For 11 elemental crystals, the Fermi velocity, density and volume per atom were computed with TPSS using VASP, and the results are given in the table.

| crystal | structure | mean Fermi velocity (×10⁵ m/s) | density (g/cm³) | volume per atom (Å³) |
|---|---|---|---|---|
| Na | bcc | 10.7 | 1.0 | 37.861 |
| Sn | I4/mmm | 15.1 | 7.3 | 26.939 |
| Sn | hcp | 12.2 | 7.3 | 26.900 |
| Sn | bcc | 14.8 | 7.4 | 26.797 |
| In | fcc | 14.5 | 7.3 | 26.106 |
| Mg | hcp | 10.2 | 1.8 | 22.748 |
| Nb | hcp | 4.7 | 8.4 | 18.369 |
| W | bcc | 8.1 | 19.1 | 15.989 |
| Pd | hcp | 2.5 | 11.8 | 14.944 |
| Pd | fcc | 2.9 | 11.9 | 14.885 |
| Cr | hcp | 3.4 | 7.5 | 11.539 |

A higher Fermi velocity tends to go with a larger volume per atom, although the relation is not strict. The tendency does not hold for Sn (bcc) and Na: Sn (bcc) has the higher Fermi velocity of the two, 14.8 ×10⁵ m/s against 10.7 ×10⁵ m/s, but its volume per atom, 26.797 Å³, is smaller than that of Na, 37.861 Å³. Among these crystals, Sn (I4/mmm) shows the highest Fermi velocity (15.1 ×10⁵ m/s), while Pd (hcp) shows the lowest (2.5 ×10⁵ m/s).